Crystals that contain niobium: calculated elastic constant C44 and bulk modulus

The table lists the elastic constant C44 and bulk modulus of 14 crystals that contain niobium, which we calculate with AM05 in SIESTA 5.4.2.

```json
[
  {"crystal": "NbN", "structure": "I4_1md", "C44 (GPa)": 232, "bulk modulus (GPa)": 344.1},
  {"crystal": "NbN", "structure": "WC type", "C44 (GPa)": 232, "bulk modulus (GPa)": 335.1},
  {"crystal": "NbP", "structure": "WC type", "C44 (GPa)": 202, "bulk modulus (GPa)": 202.2},
  {"crystal": "TaNbC2", "structure": "P4/mmm", "C44 (GPa)": 173, "bulk modulus (GPa)": 338.0},
  {"crystal": "NbO", "structure": "Pm-3m", "C44 (GPa)": 120, "bulk modulus (GPa)": 264.2},
  {"crystal": "BaSr2Nb3O9", "structure": "P-3m1", "C44 (GPa)": 117, "bulk modulus (GPa)": 187.2},
  {"crystal": "NbAs", "structure": "I4_1md", "C44 (GPa)": 92, "bulk modulus (GPa)": 177.2},
  {"crystal": "BaNbO3", "structure": "cubic perovskite", "C44 (GPa)": 87, "bulk modulus (GPa)": 182.0},
  {"crystal": "NbN", "structure": "rock salt", "C44 (GPa)": 82, "bulk modulus (GPa)": 335.3},
  {"crystal": "NbNiSi", "structure": "half-Heusler", "C44 (GPa)": 81, "bulk modulus (GPa)": 192.4},
  {"crystal": "LiNbO3", "structure": "R3c", "C44 (GPa)": 54, "bulk modulus (GPa)": 104.9},
  {"crystal": "NbCu3Te4", "structure": "P-43m", "C44 (GPa)": 22, "bulk modulus (GPa)": 31.2},
  {"crystal": "NbCu3S4", "structure": "P-43m", "C44 (GPa)": 19, "bulk modulus (GPa)": 41.9},
  {"crystal": "NbCu3Se4", "structure": "P-43m", "C44 (GPa)": 18, "bulk modulus (GPa)": 35.0}
]
```

Of all entries, NbN (I4_1md) shows the highest bulk modulus (344.1 GPa) and NbCu3Te4 the lowest bulk modulus (31.2 GPa). As a tendency, the table pairs a higher elastic constant C44 with a higher bulk modulus. NbP and NbN (rock salt) go against this tendency. The elastic constant C44 of NbP is higher (202 GPa against 82 GPa), yet its bulk modulus is lower (202.2 GPa against 335.3 GPa). The series NbCu3S4 41.9 GPa, NbCu3Se4 35.0 GPa, NbCu3Te4 31.2 GPa replaces one element by the next one down the group, and each step lowers the bulk modulus.